For this report I calculated the ionisation energy, surface energy, minimum direct gap and electron affinity of 9 films with (11-20) faces with PBEsol+D3, using SIESTA 5.4.2, and the results are collected in the table.

| crystal | crystal structure | film | ionisation energy (eV) | surface energy (J/m²) | minimum direct gap (eV) | electron affinity (eV) |
|---|---|---|---|---|---|---|
| InN(11-20) | wurtzite | 9.0 Å | 5.39 | 1.6 | 0.564 | 4.88 |
| MgGeN2(11-20) | P3m1 | 8.0 Å | 4.75 | 1.6 | 0.732 | 4.02 |
| CdO(11-20) | wurtzite | 3.6 Å | 6.12 | 1.1 | 1.318 | 4.82 |
| CdTe(11-20) | wurtzite | 4.6 Å | 5.50 | 0.4 | 2.563 | 2.94 |
| MgZnSe2(11-20) | R3m | 4.1 Å | 6.07 | 0.6 | 2.945 | 3.13 |
| Zn3Te2Se(11-20) | P3m1 | 6.4 Å | 5.37 | 0.5 | 1.982 | 3.67 |
| CdS(11-20) | wurtzite | 4.1 Å | 6.10 | 0.6 | 2.600 | 3.50 |
| GaInSb2(11-20) | P3m1 | 4.5 Å | 4.99 | 0.5 | 1.320 | 3.67 |
| LaAuO2(11-20) | R-3m | 7.8 Å | 4.01 | 1.1 | 2.582 | 1.43 |

Of all the crystals in the table, InN(11-20) has the largest electron affinity (4.88 eV) and LaAuO2(11-20) the smallest (1.43 eV). When I compared the minimum direct gap with the electron affinity, a larger minimum direct gap was most of the time linked to a smaller electron affinity. An example that breaks the pattern is MgZnSe2(11-20) compared with LaAuO2(11-20). Its minimum direct gap (2.945 eV) is larger than that of LaAuO2(11-20) (2.582 eV), and still its electron affinity (3.13 eV) is larger than the 1.43 eV of LaAuO2(11-20). A similar minimum direct gap does not mean a similar electron affinity here. CdS(11-20) and LaAuO2(11-20) have minimum direct gaps of 2.600 eV and 2.582 eV, but electron affinities of 3.50 eV and 1.43 eV.